The table below lists the shear modulus, mean nearest-neighbour distance, band gap and bulk modulus of 7 crystals that contain iodine, which I calculated with PBEsol in VASP 6.6.1.

```
crystal,shear modulus (GPa),mean nearest-neighbour distance (Å),band gap (eV),bulk modulus (GPa)
KICl2 (R-3m),3.56,2.76,2.103,11
CaHgAsI (Pmm2),4.35,2.74,1.126,19
CsAg2I3 (Cmcm),5.36,2.98,2.218,11
Cd2AsI (R3m),7.56,2.66,0.000,26
K2IF (P4/mmm),8.15,3.26,4.085,15
InAgI2 (I4/mcm),8.91,3.00,0.397,24
Ba2PI (R-3m),15.28,3.28,1.124,29
```

Bulk modulus and band gap broadly move in opposite directions. Most crystals with a higher bulk modulus have a smaller band gap. I find that K2IF and KICl2 break the tendency. K2IF has the higher bulk modulus (15 GPa to 11 GPa), while its band gap, 4.085 eV, is larger than that of KICl2, 2.103 eV. The band gap ranges from 0.000 eV for Cd2AsI to 4.085 eV for K2IF.

Band gaps from PBEsol usually underestimate the measured values.